# Calculated change in volume per atom and distance to the site's neighbours of point defects in crystals that contain germanium

The following table contains calculated change in volume per atom and distance to the site's neighbours for 11 point defects in crystals that contain germanium. The calculations used SevenNet-l3i5 as implemented in SevenNet.

```
crystal	crystal structure	defect	change in volume (%)	mean distance to neighbours (Å)
Si3GeO8	Cmmm	6.25% N	1.5	1.7641
TiSiGe2N4O2	P1	8.33% C	0.9	1.8710
Si2GeN4	Imma	O-doped, cell of 28 atoms	0.6	2.0058
Ge	P6_3/mmc	25% N, −2% biaxial strain in the (0001) plane	-13.2	2.2154
Si3Ge2C	P3m1	16.7% Ga, +2.25% biaxial strain in the (0001) plane	-0.1	2.2681
Sc2ZnGeO6	R3	2.38% F	-0.3	2.2899
Si3Ge	Cmcm	16.7% P	0.2	2.4314
Si5Ge3	Pm	8.33% As	0.0	2.4643
Si7Ge9	P3m1	Sb-doped, cell of 48 atoms	1.2	2.6286
Si9Ge5	R3m	11.1% Sb	5.9	2.7033
GeSn	P3m1	6.25% In, +1% biaxial strain in the (0001) plane	-0.1	2.7720
```

The change in volume per atom ranges from -13.2 % for Ge with 25% N to 5.9 % for Si9Ge5 with 11.1% Sb. The values show no systematic dependence of the distance to the site's neighbours on the change in volume per atom. Averaged over the 8 crystals that contain silicon, the change in volume per atom is 1.3 %. Over the other crystals it is -4.5 %.